Point defects in crystals that contain bismuth: distance to the site's neighbours, maximum atomic spin moment and gap between filled and empty levels

PBE calculations in VASP give the distance to the site's neighbours, maximum atomic spin moment and gap between filled and empty levels of the 8 point defects in crystals that contain bismuth listed here.

| crystal | crystal structure | defect | mean distance to neighbours (Å) | max. spin moment of an atom (μB) | gap between filled and empty levels (eV) |
|---|---|---|---|---|---|
| BiFeO3 | R3c | Mn-doped, cell of 30 atoms | 2.0053 | 3.7 | 0.183 |
| AlFeBi2O6 | R3 | Cd-doped, cell of 30 atoms | 2.3944 | 4.0 | 0.000 |
| YBi2ClO4 | P4/mmm | Ti-doped, cell of 32 atoms | 1.9478 | 0.6 | 0.028 |
| BiSbSe3 | – | 14.3% Mn, sheet | 2.6455 | 3.7 | 0.000 |
| BiSbO4 | C2/c | 16.7% Pb | 2.3049 | 0.2 | 0.173 |
| YAl2BiO6 | R32 | Ti-doped, cell of 40 atoms | 2.0458 | 0.9 | 0.000 |
| In3BiO6 | R3 | Pb-doped, cell of 30 atoms | 2.4133 | 0.2 | 0.037 |
| Li2NbBiO6 | R-3 | Ti-doped, cell of 40 atoms | 1.9782 | 0.1 | 0.000 |

Sorting by gap between filled and empty levels leaves the maximum atomic spin moment without any clear pattern.